The table below lists the maximum atomic spin moment and degree of spin polarisation near the Fermi level of 7 crystals that contain chromium, all calculated with PBEsol in Quantum ESPRESSO 7.5. The crystal structures used here had been relaxed beforehand with PBE.

| crystal | structure | max. spin moment of an atom (μB) | degree of spin polarisation (%) |
|---|---|---|---|
| CrNiTe2 | R3m | 3.237 | 51.28 |
| CrSe | NiAs type | 3.445 | 37.79 |
| La2CrO4 | I4/mmm | 2.115 | 12.62 |
| Zr2HfCrN4 | R3m | 1.831 | 22.88 |
| ZrHf2CrN4 | Pmm2 | 2.311 | 15.49 |
| Nb2CrN3 | I4/mmm | 2.305 | 24.38 |
| TaCrSe4 | Cmmm | 2.567 | 55.40 |

On the whole, a higher degree of spin polarisation near the Fermi level goes with a larger maximum atomic spin moment in this table. Check TaCrSe4 and CrSe for yourself. TaCrSe4 has the higher degree of spin polarisation near the Fermi level (55.40 %, against 37.79 % for CrSe), yet its maximum atomic spin moment (2.567 μB) is smaller than that of CrSe (3.445 μB). Of the crystals in the table, CrSe has the largest maximum atomic spin moment, 3.445 μB, and Zr2HfCrN4 the smallest, 1.831 μB.